Net spin moments per atom of crystals that contain cobalt

Calculations with revPBE in FLEUR provided the net spin moments per atom of the 15 crystals that contain cobalt in the table. Prior to these calculations, the crystal structures were relaxed with PBEsol. Values of the mean atomic mass were obtained from the formula, not from the calculations.

| crystal | structure | net moment per atom (μB) | mean atomic mass (u) |
|---|---|---|---|
| Fe4Co3Rh | P4/mmm | 2.188 | 63 |
| FeCo | R-3m | 2.056 | 57 |
| Fe3Co2Ni | P-3m1 | 2.037 | 57 |
| FeCo6Pt | Fm-3m | 1.614 | 76 |
| FeCoNiPd | Pmmm | 1.390 | 70 |
| Fe3Co2Ni7 | P-4m2 | 1.332 | 58 |
| MnCoNiPt | Imma | 1.272 | 92 |
| FeCoCuPd | Pmmm | 1.240 | 71 |
| FeCoNi5Pt | Immm | 1.001 | 75 |
| Co2AgPd | P2/m | 0.946 | 83 |
| Co2NiCu2 | R3m | 0.723 | 61 |
| Co2NiRu3 | P-3m1 | 0.500 | 80 |
| Co3O4 | Fd-3m | 0.429 | 34 |
| FeCoB2 | I-4m2 | 0.388 | 34 |
| CaCo2P2 | I4/mmm | 0.220 | 44 |

The largest net spin moment per atom in the table is found for Fe4Co3Rh, with 2.188 μB. The smallest net spin moment per atom is that of CaCo2P2, with 0.220 μB. In this set of crystals, the mean atomic mass does not follow the net spin moment per atom in any clear way. The 9 crystals that contain iron have a mean net spin moment per atom of 1.472 μB, compared with 0.682 μB for the others.